### Calculated density of states near the Fermi level and net spin moment per atom for films that contain vanadium

VASP 6.6.1 was used to calculate density of states near the Fermi level and net spin moment per atom at the LDA level for 13 films that contain vanadium, and the table reports the values obtained. The geometries are those obtained from an earlier relaxation with PBEsol.

```
crystal         crystal structure                    film  DOS within 0.2 eV of the Fermi level (states/eV per atom)  net moment per atom (μB)
VO2(100)                   rutile                  11.3 Å                                                      0.651                       0.2
VMo2Si5Ge(010)                 Cm                   9.0 Å                                                      0.678                       0.0
V2C(11-20)              CdI2 type                   7.2 Å                                                      0.766                       0.1
VAl3(100)                  I4/mmm                   7.5 Å                                                      0.778                       0.1
VSi2(0001)                 P6_222                  10.5 Å                                                      0.851                       0.1
VGe2(0001)                 P6_222                  10.9 Å                                                      0.908                       0.2
V2MnFe(110)                P4/mmm                   8.0 Å                                                      0.951                       0.0
Ti4VSi3(001)                    –  10 Å, V at the surface                                                      1.003                       0.1
VFe(110)                CsCl type                   6.0 Å                                                      1.058                       0.0
VCo2Sn(110)               Heusler                   8.4 Å                                                      1.081                       0.2
VPt3(100)                  I4/mmm                   5.8 Å                                                      1.257                       0.3
Ti4V2Ni3(111)                   –  10 Å, V at the surface                                                      1.418                       0.5
Ti2V7(111)                      –  8 Å, Ti at the surface                                                      1.774                       0.0
```

The highest density of states near the Fermi level in the table belongs to Ti2V7(111) (1.774 states/eV per atom), the lowest to VO2(100) (0.651 states/eV per atom). From these data, no systematic connection between density of states near the Fermi level and net spin moment per atom can be stated. The 3 crystals that contain titanium have a mean density of states near the Fermi level of 1.398 states/eV per atom. The others have a mean of 0.898 states/eV per atom.